Results for crystals of two elements: volume per atom and density

The following 10 crystals of two elements are shown with volume per atom and density. The calculations used optB88-vdW and were run in VASP. The mean atomic mass is not a calculated result. It follows from the formula.

```
crystal	mean atomic mass (u)	volume per atom (Å³)	density (g/cm³)
NbRh (P4/mmm)	97.91	15.80	10.29
TaF3 (ReO3 type)	59.49	17.43	5.67
BeTe (zinc blende)	68.31	22.79	4.98
HgTe (zinc blende)	164.09	36.54	7.46
InPd (CsCl type)	110.62	18.00	10.21
Cu2O (Pn-3m)	47.70	13.21	6.00
PbS (rock salt)	119.63	26.90	7.38
MnSn2 (I4/mcm)	97.45	19.79	8.18
ScF3 (ReO3 type)	25.49	16.60	2.55
PbSe (rock salt)	143.09	29.82	7.97
```

Of these crystals, HgTe has the largest volume per atom, at 36.54 Å³. Cu2O has the smallest volume per atom, at 13.21 Å³. Where the volume per atom is larger, the mean atomic mass is mostly higher as well. An exception is TaF3. It has a larger volume per atom than NbRh (17.43 Å³ and 15.80 Å³), yet a lower mean atomic mass (59.49 u and 97.91 u). BeTe and InPd break the tendency too. BeTe has the larger volume per atom, 22.79 Å³ against 18.00 Å³. Yet its mean atomic mass is lower: 68.31 u against 110.62 u.